Here are 8 films that contain aluminium with their mean nearest-neighbour distance and band gap. None of these numbers were measured. They come from LDA calculations run in Quantum ESPRESSO 7.5.

| crystal | crystal structure | film | mean nearest-neighbour distance (Å) | band gap (eV) |
|---|---|---|---|---|
| GaAlP2(100) | P-4m2 | 9.6 Å | 2.32 | 0.8 |
| AlB3As2P2(11-20) | R3m | 6.8 Å | 1.98 | 0.5 |
| ScAlO3(11-20) | R3c | 5.0 Å | 1.86 | 4.0 |
| Al2Ga3P5(010) | Cm | 3.8 Å | 2.27 | 1.9 |
| AlSb(110) | zinc blende | 15.2 Å | 2.63 | 0.5 |
| AlCoW(0001) | P3_112 | 4.3 Å | 2.43 | 0.0 |
| CaZrAl2Pb2(100) | I4mm | 6.4 Å | 2.93 | 0.0 |
| Sc3AlInN5(110) | I4mm | 8.8 Å | 2.10 | 0.9 |

The mean nearest-neighbour distance ranges from 1.86 Å for ScAlO3(11-20) up to 2.93 Å for CaZrAl2Pb2(100). The mean nearest-neighbour distance and the band gap tend to move in opposite directions. Where the mean nearest-neighbour distance is larger, the band gap is usually smaller. The tendency does not hold for Al2Ga3P5(010) and AlB3As2P2(11-20). With 2.27 Å against 1.98 Å, Al2Ga3P5(010) has the larger mean nearest-neighbour distance, but with 1.9 eV against 0.5 eV, its band gap is larger.